# Results for crystals of four elements: bulk modulus and maximum zone-centre phonon frequency without LO shift

For 17 crystals of four elements, bulk modulus and maximum zone-centre phonon frequency without LO shift were calculated with MACE-MPA-0 using MACE 0.3.16. The results are given below.

| crystal | structure | bulk modulus (GPa) | max. phonon at Γ, no LO shift (cm⁻¹) |
|---|---|---|---|
| La2Mn3Ir3Ge4 | P2/m | 112 | 253 |
| CrFe3NiPt | Pm | 155 | 260 |
| MnFeCoNi5 | Pmm2 | 189 | 262 |
| TaNbAsP | P3m1 | 184 | 263 |
| CaAlGaTe4 | I222 | 26 | 294 |
| Mn2Al2GaGe | P4mm | 95 | 302 |
| MgZn2CdS4 | Cm | 61 | 329 |
| Co3PtSiS2 | R-3m | 114 | 337 |
| MgAg2SiSe4 | I-4 | 47 | 364 |
| PtIrSiGe | Pmc2_1 | 195 | 369 |
| Ta5NbFe2S12 | P321 | 111 | 379 |
| Sc2CoSnO6 | P-6m2 | 153 | 635 |
| Mg4HfSnO8 | P2/m | 143 | 689 |
| Al6AsP2N3 | P3m1 | 113 | 703 |
| NbRhIr2O8 | Imm2 | 233 | 709 |
| LaAl2Ga5O12 | R3 | 184 | 729 |
| Sc2HfGeO7 | Cm | 126 | 888 |

In this table, maximum zone-centre phonon frequency without LO shift and bulk modulus appear unrelated. Mean bulk modulus: 180 GPa for the 3 crystals that contain iridium, 122 GPa for the remaining ones.